Below are PBEsol+D3(BJ) values of volume per atom, formation energy and band gap for 12 crystals that contain chlorine, obtained with GPAW. Unlike the other columns, the mean atomic mass is fixed by the formula alone. Such calculations do not show whether all of these crystals can be made, and some exist only on paper.

```
crystal            volume per atom (Å³)  formation energy (eV/atom)  mean atomic mass (u)  band gap (eV)
CuCl2 (fluorite)                   17.8                      −0.162                    45          0.000
Al2Se2BrCl (Pmm2)                  21.3                      −1.107                    55          1.061
Na2BrCl (R-3m)                     22.6                      −1.892                    40          4.348
Mg2PCl (R3m)                       23.6                      −0.830                    29          0.234
SrCaAsCl (Pmmm)                    26.3                      −1.704                    60          0.000
NaICl2 (R-3m)                      27.1                      −1.098                    55          1.885
LiICl2 (R-3m)                      28.8                      −0.962                    51          1.364
K2BrCl (R-3m)                      30.5                      −2.068                    48          4.707
CsICl2 (R-3m)                      31.7                      −1.454                    83          2.021
K4IBrCl2 (P2/m)                    32.2                      −2.008                    54          4.088
CsBa2PCl2 (P-6m2)                  34.4                      −1.802                    85          1.196
CsCl (rock salt)                   38.9                      −2.152                    84          4.986
```

- A larger band gap tends to go with a lower formation energy.
- LiICl2 and SrCaAsCl run against this trend. The band gap of LiICl2 is larger (1.364 eV against 0.000 eV), but its formation energy is higher (−0.962 eV/atom against −1.704 eV/atom).
- The mean band gap is 3.551 eV for the 4 crystals that contain bromine and 1.461 eV for all others.